Table of mean nearest-neighbour distance and density for crystals of three elements

We calculated the mean nearest-neighbour distance and density of 8 crystals of three elements with PBEsol in the unnamed code. The table reports the results. The mean atomic mass is not a result of the calculations. It follows directly from the formula.

\begin{tabular}{lrrrr}
\hline
crystal & structure & mean nearest-neighbour distance (Å) & mean atomic mass (u) & density (g/cm³) \\
\hline
TaNbS5 & P1 & 2.3761 & 62 & 4.589 \\
Mn2NiS4 & C2/m & 2.2432 & 42 & 5.280 \\
WMoO6 & Pmma & 1.8961 & 47 & 5.713 \\
SrVAs2 & I4/mmm & 2.7053 & 72 & 5.734 \\
ZrSiGe & F222 & 2.6818 & 64 & 6.288 \\
HfSnO4 & Pmn2\_1 & 2.0705 & 60 & 8.101 \\
NbAl4Ru5 & P4/m & 2.5948 & 71 & 8.587 \\
Al2Pd9Ge & P4/mmm & 2.7190 & 90 & 10.468 \\
\hline
\end{tabular}

The mean nearest-neighbour distance is largest for Al2Pd9Ge (2.7190 Å). It is smallest for WMoO6 (1.8961 Å). On the whole, the crystals with the larger mean nearest-neighbour distance are also those with the higher mean atomic mass. Mn2NiS4 and WMoO6 form an exception. The mean nearest-neighbour distance of Mn2NiS4 (2.2432 Å) is larger than that of WMoO6 (1.8961 Å). Even so, the mean atomic mass of Mn2NiS4 (42 u) is lower than that of WMoO6 (47 u).